This memo covers 12 crystals of space group P-3m1. Their density, lattice parameter a and band gap come from BEEF-vdW calculations run in VASP and are given in the table that follows. Unlike the other columns, the mean atomic mass needs no calculation, since the formula alone determines it.

\begin{tabular}{lrrrr}
\hline
crystal & density (g/cm³) & mean atomic mass (u) & a (Å) & band gap (eV) \\
\hline
HfW2C3 & 14.6 & 97.03 & 3.145 & 0.00 \\
HfMo2C3 & 10.2 & 67.74 & 3.137 & 0.00 \\
HfNb2C3 & 9.5 & 66.72 & 3.210 & 0.00 \\
La2O3 & 6.4 & 65.16 & 3.951 & 3.82 \\
SrMg2As2 & 3.7 & 57.21 & 4.456 & 1.49 \\
Mg2Sc2Te2S3 & 3.3 & 54.43 & 4.057 & 1.81 \\
HfV2C3 & 8.6 & 52.73 & 3.078 & 0.00 \\
Y2CuAgO4 & 5.2 & 51.65 & 3.550 & 1.92 \\
Mg2Al2Te2S3 & 3.3 & 50.44 & 3.986 & 2.38 \\
Ga2Fe2S5 & 3.8 & 45.72 & 3.657 & 0.00 \\
Y2O3 & 5.4 & 45.16 & 3.678 & 4.23 \\
ZnCdC2N4 & 4.3 & 32.23 & 3.469 & 2.24 \\
\hline
\end{tabular}

The lattice parameter a spans a range from 3.078 Å for HfV2C3 up to 4.456 Å for SrMg2As2. The table shows an inverse tendency between lattice parameter a and density. A larger lattice parameter a mostly comes with a lower density. A counterexample: La2O3 (lattice parameter a 3.951 Å, density 6.4 g/cm³) and ZnCdC2N4 (lattice parameter a 3.469 Å, density 4.3 g/cm³). The lattice parameter a of La2O3 is larger, yet its density is higher.